SevenNet calculations with SevenNet-l3i5 gave the density, bulk modulus, shear modulus and maximum zone-centre phonon frequency without LO shift of the 11 crystals of space group P-6m2 tabulated below.

| crystal | density (g/cm³) | bulk modulus (GPa) | shear modulus (GPa) | max. phonon at Γ, no LO shift (cm⁻¹) |
|---|---|---|---|---|
| Ti6BiSb | 7.03 | 114.1 | 11 | 226.8 |
| TiNbCo6 | 8.63 | 212.3 | 54 | 274.1 |
| TiTaCo6 | 10.18 | 217.8 | 56 | 274.4 |
| Al2Co3Ni3 | 7.44 | 183.4 | 53 | 338.4 |
| EuAl9PdRh | 4.44 | 80.1 | 21 | 452.1 |
| EuAl9NiPd | 4.25 | 83.9 | 24 | 461.9 |
| MgCuO2 | 4.44 | 124.7 | 24 | 488.8 |
| TaNb2CN2 | 9.98 | 326.2 | 152 | 659.4 |
| Al2AgAuO4 | 7.65 | 160.4 | 56 | 667.6 |
| In2CdGeO6 | 6.25 | 103.8 | 31 | 712.9 |
| Na2TaZnO4 | 5.12 | 63.1 | 15 | 805.9 |

The density ranges from 4.25 g/cm³ for EuAl9NiPd to 10.18 g/cm³ for TiTaCo6. Where the density is higher, the bulk modulus is mostly higher as well. In2CdGeO6 and MgCuO2 run against the tendency. In2CdGeO6 has the higher density, 6.25 g/cm³ against 4.44 g/cm³, yet the lower bulk modulus, 103.8 GPa against 124.7 GPa. Na2TaZnO4 is also an exception: its density is higher than that of EuAl9NiPd (5.12 g/cm³ against 4.25 g/cm³), yet its bulk modulus, 63.1 GPa, is lower than the 83.9 GPa of EuAl9NiPd. The 3 crystals that contain cobalt have a mean density of 8.75 g/cm³, the others one of 6.15 g/cm³.